# Crystals of space group Pm: volume per atom and net spin moment per atom from calculation

Using VASP at the PBE level, the volume per atom and net spin moment per atom were worked out for 8 crystals of space group Pm, as the table shows.

| crystal | volume per atom (Å³) | net moment per atom (μB) |
|---|---|---|
| Ca6NiAu14Ge7 | 20.32 | 0.00 |
| Zr18Co5Sn4 | 20.68 | 0.00 |
| HfTiV2O8 | 17.24 | 0.17 |
| Cd4Ni2Te3Se3 | 28.76 | 0.21 |
| CoNi3Ag2Sn2 | 15.09 | 0.22 |
| In4Co3Ni3AgPd | 17.05 | 0.35 |
| AlFe3Mo3Ge | 13.93 | 0.76 |
| MnFeCoNi2 | 11.57 | 1.73 |

Among these crystals, Cd4Ni2Te3Se3 had the largest volume per atom, at 28.76 Å³, and MnFeCoNi2 the smallest, at 11.57 Å³. Crystals with a larger volume per atom mostly had a smaller net spin moment per atom. Not every pair followed this tendency. Cd4Ni2Te3Se3 had the larger volume per atom (28.76 Å³ against 20.32 Å³ for Ca6NiAu14Ge7), yet its net spin moment per atom was larger: 0.21 μB against 0.00 μB.

Whether every one of these crystals could be made was not something the calculations could answer. Some were known only on paper.